## The substitution energy, maximum gap near the Fermi level and change in volume per atom of gallium-doped crystals

Calculations with PBEsol in the unnamed code provide the substitution energy, maximum gap near the Fermi level and change in volume per atom of the 9 gallium-doped crystals gathered in the table below.

```
crystal    crystal structure                      defect  substitution energy (eV)  max. gap near the Fermi level (eV)  change in volume (%)
Si3N4                   P31c  Ga-doped, cell of 28 atoms                      3.86                               4.601                   2.1
Al2PbO4                 Ama2  Ga-doped, cell of 42 atoms                      2.85                               3.875                   0.5
LiAlO2              P4_12_12  Ga-doped, cell of 32 atoms                      2.84                               4.404                   0.9
Na7Al3O8                 P-1  Ga-doped, cell of 36 atoms                      2.71                               2.765                   0.7
Ca2Sn3O8                C2/m  Ga-doped, cell of 26 atoms                      1.70                               2.631                  −1.9
Sr2SnO4                 Cmce  Ga-doped, cell of 28 atoms                      1.48                               3.082                  −2.0
AlIn5AsP5               P3m1  Ga-doped, cell of 48 atoms                      0.41                               0.395                   0.0
AlAgTe2                I-42d  Ga-doped, cell of 32 atoms                      0.29                               0.944                   0.0
Pb3O4                   Pbam  Ga-doped, cell of 28 atoms                     −0.25                               0.860                   2.5
```

The changes in volume per atom range from −2.0 % for Ga-doped Sr2SnO4 up to 2.5 % for Ga-doped Pb3O4. No clear connection between the change in volume per atom and the maximum gap near the Fermi level can be made out in this table. Throughout, the defects carry no charge, and their energies are referred to the pure elements as the source and sink of atoms.